Calculated volume per atom and lattice thermal conductivity at 300 K for crystals of three elements

The table lists the volume per atom and lattice thermal conductivity at 300 K of 8 crystals of three elements, calculated with r2SCAN in the unnamed code.

| crystal | volume per atom (Å³) | lattice thermal conductivity at 300 K (W/(m K)) |
|---|---|---|
| Al6AsN5 (P31m) | 11.90 | 51.18 |
| GeSn3O8 (Cmmm) | 11.36 | 29.04 |
| Al2In3P5 (I-4m2) | 23.53 | 27.40 |
| Ga3AlAs4 (R3m) | 22.79 | 34.92 |
| ZnSnAs2 (P-4m2) | 25.25 | 21.01 |
| Al4Sb3As (Amm2) | 27.75 | 42.01 |
| Si3Ge3N8 (R-3m) | 9.07 | 49.48 |
| Ti3N2O3 (Cmcm) | 11.42 | 9.96 |

Knowing the lattice thermal conductivity at 300 K of a crystal in this table does not allow a useful estimate of its volume per atom. Of the crystals listed, Al6AsN5 has the highest lattice thermal conductivity at 300 K, 51.18 W/(m K), and Ti3N2O3 has the lowest, 9.96 W/(m K).